**Table of maximum zone-centre phonon frequency without LO shift and elastic constant C44 for crystals that contain lead**

The table below gives the maximum zone-centre phonon frequency without LO shift and elastic constant C44 of 16 crystals that contain lead, calculated with PET-MAD-S 1.6 in UPET 0.3.1.

| crystal | max. phonon at Γ, no LO shift (cm⁻¹) | C44 (GPa) |
|---|---|---|
| SiSnPb2As4 (I-4) | 385.33 | 13.41 |
| CaAl4PbS8 (P422) | 523.68 | 23.70 |
| SiPbP2 (I-42d) | 490.30 | 22.17 |
| ZnPbS2 (R-3m) | 277.54 | 29.51 |
| Pb5Te2S3 (R-3m) | 230.52 | 38.60 |
| Si3Ge4Pb2C (R3m) | 748.49 | 25.60 |
| Cd2PbSe3 (P-3m1) | 162.69 | 30.79 |
| Ge5Pb4C (R3m) | 601.39 | 10.71 |
| CaPb3Se2S2 (P4/mmm) | 164.55 | 18.13 |
| HgSnPb2Te4 (P4/mmm) | 114.88 | 9.46 |
| LiPbAs (P4_2/mmc) | 544.84 | 3.54 |
| ZrAuPb2 (P4/nmm) | 135.24 | 17.37 |
| Pb2NCl (R-3m) | 377.44 | 24.70 |
| SiSn2Pb (P3m1) | 311.93 | 15.55 |
| Pt4GePb (P-6m2) | 187.62 | 7.86 |
| Mg2Pb2As3P (R3m) | 342.12 | 18.15 |

At 748.49 cm⁻¹, the maximum zone-centre phonon frequency without LO shift of Si3Ge4Pb2C is the highest in the table. The maximum zone-centre phonon frequency without LO shift of HgSnPb2Te4, at 114.88 cm⁻¹, is the lowest. There is no evident connection here between maximum zone-centre phonon frequency without LO shift and elastic constant C44. Taking the 3 crystals that contain germanium separately gives a mean maximum zone-centre phonon frequency without LO shift of 512.50 cm⁻¹, while the remaining crystals average 312.39 cm⁻¹.